## Ionisation energy, band gap and electron affinity of films that contain germanium

The table lists ionisation energy, band gap and electron affinity for 7 films that contain germanium, calculated with PBE in Quantum ESPRESSO.

| crystal | crystal structure | film | ionisation energy (eV) | band gap (eV) | electron affinity (eV) |
|---|---|---|---|---|---|
| HfGeO4(100) | Cmmm | 9.9 Å | 7.7 | 0.62 | 7.04 |
| Si2GeC(100) | Pmn2_1 | 3.4 Å | 4.9 | 0.81 | 4.06 |
| Si2Ge(100) | C2/m | 11.8 Å, H-capped | 4.6 | 1.01 | 3.58 |
| Si2Ge3Sn(11-20) | P3m1 | 6.1 Å, H-capped | 4.7 | 1.35 | 3.40 |
| SiGe3(10-10) | P6_3mc | 3.5 Å, H-capped | 4.9 | 1.63 | 3.30 |
| Si3Ge(11-20) | P3m1 | 7.8 Å, H-capped | 4.9 | 1.70 | 3.16 |
| SiGe(100) | Pmna | 4.0 Å, H-capped | 5.1 | 2.02 | 3.03 |

Of the crystals listed, SiGe(100) has the largest band gap (2.02 eV) and HfGeO4(100) the smallest band gap (0.62 eV). Sorting by electron affinity gives precisely the opposite order to sorting by band gap, with no exception.